Listed here are minimum optical phonon frequency, volume per atom, formation energy and shear modulus for 14 crystals that contain titanium. The values were obtained from calculations with PET-OMAD-S in UPET 0.3.1.

```
crystal    structure  min. optical phonon at Γ (cm⁻¹)  volume per atom (Å³)  formation energy (eV/atom)  shear modulus (GPa)
Ti2P4Te        P-6m2                             -145                  23.8                      0.0438                   12
TiTaAlW        F-43m                              128                  16.0                     -0.0902                   42
TiMo2         I4/mmm                              213                  15.3                     -0.1720                   65
TiTaNbAl5     P4/mmm                              132                  16.0                     -0.3094                   70
TiMoC          I-4m2                              152                  12.6                     -0.4407                   81
Ti4Al3Si        Cmmm                              128                  15.3                     -0.4780                   65
TiMo3CN         Imm2                              158                  11.9                     -0.5181                  114
TiAlCuIr       F-43m                              107                  13.7                     -0.6556                   47
TiTa2VC4        P2/m                              108                  10.2                     -0.7236                  166
Ti3Ta3Si4       Amm2                               99                  15.1                     -0.7988                  113
Ti4B3C            Pm                              260                  10.0                     -0.8663                  182
TiMo3N4         C2/m                              172                   9.7                     -0.9109                  200
HfTi2N3        P-3m1                              140                  10.0                     -1.9342                  155
ZrTi6N7         C2/m                              176                   9.7                     -1.9399                  152
```

- In general, the volume per atom is larger where the formation energy is higher.
- An exception is seen for TiMo3CN and Ti3Ta3Si4: TiMo3CN has the higher formation energy of the two (-0.5181 eV/atom against -0.7988 eV/atom), yet its volume per atom is smaller (11.9 Å³ against 15.1 Å³).
- Ti2P4Te shows the highest formation energy of the table and ZrTi6N7 the lowest.

As is customary, imaginary phonon frequencies are reported here with a negative sign. A structure for which they appear is not stable in the form considered.